## Density of states near the Fermi level and maximum atomic spin moment of crystals that contain manganese

The table we put together listed the density of states near the Fermi level and maximum atomic spin moment of 6 crystals that contain manganese, all calculated with BEEF-vdW in VASP 6.6.1. The geometries came from an earlier relaxation with PBEsol.

```
crystal            DOS within 0.2 eV of the Fermi level (states/eV per atom)  max. spin moment of an atom (μB)
MnAu5 (Cmmm)                                                             0.4                              4.05
MnAlCo2 (Heusler)                                                        0.5                              2.64
MnNi5 (Cmmm)                                                             1.0                              3.20
Mn8Cr (I4/mmm)                                                           1.7                              1.15
MnRu3Ge4 (R3)                                                            0.7                              2.58
MnAlPt (P6_3/mmc)                                                        0.6                              3.27
```

The highest density of states near the Fermi level in the table belonged to Mn8Cr (1.7 states/eV per atom), and the lowest density of states near the Fermi level belonged to MnAu5 (0.4 states/eV per atom). Crystals whose maximum atomic spin moment was larger usually had a density of states near the Fermi level that was lower, with some exceptions. Take MnNi5 and MnAlCo2. MnNi5 had a larger maximum atomic spin moment (3.20 μB vs. 2.64 μB) but a higher density of states near the Fermi level (1.0 states/eV per atom vs. 0.5 states/eV per atom), which went against the trend.